# Calculated minimum direct gaps of crystals that contain silicon

This section reports the minimum direct gaps of 19 crystals that contain silicon. The values were computed at the LDA level using SIESTA. Before these calculations, all structures were relaxed with PBE. Unlike the other columns, the mean atomic mass comes from the formula alone.

| crystal | structure | minimum direct gap (eV) | mean atomic mass (u) |
|---|---|---|---|
| SiO2 | I4_1/amd | 6.281 | 20 |
| SiO2 | P3_221 | 5.817 | 20 |
| SiO2 | C222_1 | 5.655 | 20 |
| HfSiO4 | I4_1/amd | 5.313 | 45 |
| MgSiO3 | R32 | 5.050 | 20 |
| Si2GeN4 | P2_1/m | 3.600 | 26 |
| Si3Ge3N8 | R3 | 2.950 | 30 |
| SiGeO4 | Cmmm | 2.626 | 27 |
| SnSiO4 | F-43m | 2.564 | 35 |
| Zn3SiO5 | P4/nmm | 1.826 | 34 |
| SiGe5N8 | F-43m | 1.688 | 36 |
| SnSiO4 | Cmmm | 1.611 | 35 |
| HfSiC2 | P3m1 | 1.165 | 58 |
| Si4Ge | R-3m | 0.929 | 37 |
| ZnSiN2 | R3m | 0.777 | 30 |
| SiGe | P3m1 | 0.555 | 50 |
| Si3Sn | P3 | 0.354 | 51 |
| RuSi | P2_13 | 0.309 | 65 |
| Si5Ge3 | P3m1 | 0.218 | 45 |

The minimum direct gap ranges from 0.218 eV for Si5Ge3 to 6.281 eV for SiO2 (I4_1/amd). The table shows a tendency for the mean atomic mass to decrease as the minimum direct gap increases. HfSiO4 and ZnSiN2 run against this tendency. HfSiO4 has the larger minimum direct gap (5.313 eV against 0.777 eV), yet its mean atomic mass is higher (45 u against 30 u).